Table of layer spacing, band gap and mean nearest-neighbour distance for sheets that contain titanium

The table lists the layer spacing, band gap and mean nearest-neighbour distance of 8 sheets that contain titanium, calculated with r2SCAN+rVV10 in the unnamed code.

| crystal | form | layer spacing (Å) | band gap (eV) | mean nearest-neighbour distance (Å) |
|---|---|---|---|---|
| TiNbSe | 2 layers | 9.866 | 0.00 | 2.6537 |
| Ti2BrN2Cl | 2 layers | 8.062 | 0.52 | 2.1718 |
| TiPdMoS6 | 2 layers | 5.766 | 0.00 | 2.3791 |
| Ti2TaSe6 | 2 layers | 6.171 | 0.00 | 2.5537 |
| TiAsCl | 3 layers | 6.076 | 0.56 | 2.5050 |
| TiSnS4 | 2 layers | 5.853 | 0.27 | 2.4685 |
| Ti2Te2C | 2 layers | 6.592 | 0.00 | 2.3766 |
| ZrTiSnSe6 | 2 layers | 6.202 | 0.38 | 2.6059 |

The extremes of layer spacing are TiNbSe with 9.866 Å and TiPdMoS6 with 5.766 Å. Across this table, the layer spacing gives no clear guide to the mean nearest-neighbour distance.